Computed values of density of states near the Fermi level and work function for films with (010) faces

Listed here are 11 films with (010) faces together with their density of states near the Fermi level and work function, each calculated with r2SCAN in VASP. Structural relaxation was carried out separately, with PBE, before the present calculations.

| crystal | crystal structure | film | DOS within 0.2 eV of the Fermi level (states/eV per atom) | work function (eV) |
|---|---|---|---|---|
| Hf2CN(010) | Pmmn | 4.6 Å | 0.334 | 2.3 |
| W2Mo(010) | Cmmm | 19.1 Å | 0.795 | 4.0 |
| Al6Co(010) | Immm | 7.5 Å | 0.474 | 4.1 |
| NbW2Mo2(010) | Cm | 4.5 Å | 1.088 | 4.5 |
| NiCu2Pt(010) | C2/m | 6.7 Å | 0.934 | 4.5 |
| NiCu5(010) | C2/m | 7.2 Å | 0.407 | 4.6 |
| MoGe2(010) | Pnma | 6.9 Å | 0.396 | 4.6 |
| Ta2AsP(010) | Imm2 | 6.8 Å | 0.443 | 4.9 |
| Cu2GeSe3(010) | Imm2 | 5.9 Å | 0.202 | 5.0 |
| Si5SnC2(010) | Cm | 5.4 Å | 0.411 | 5.1 |
| NiPtSi2(010) | Pmn2_1 | 5.4 Å | 0.594 | 5.2 |

Comparing the work function with the density of states near the Fermi level across the table reveals no clear pattern. The largest work function in the table belongs to NiPtSi2(010), at 5.2 eV. The smallest belongs to Hf2CN(010), at 2.3 eV.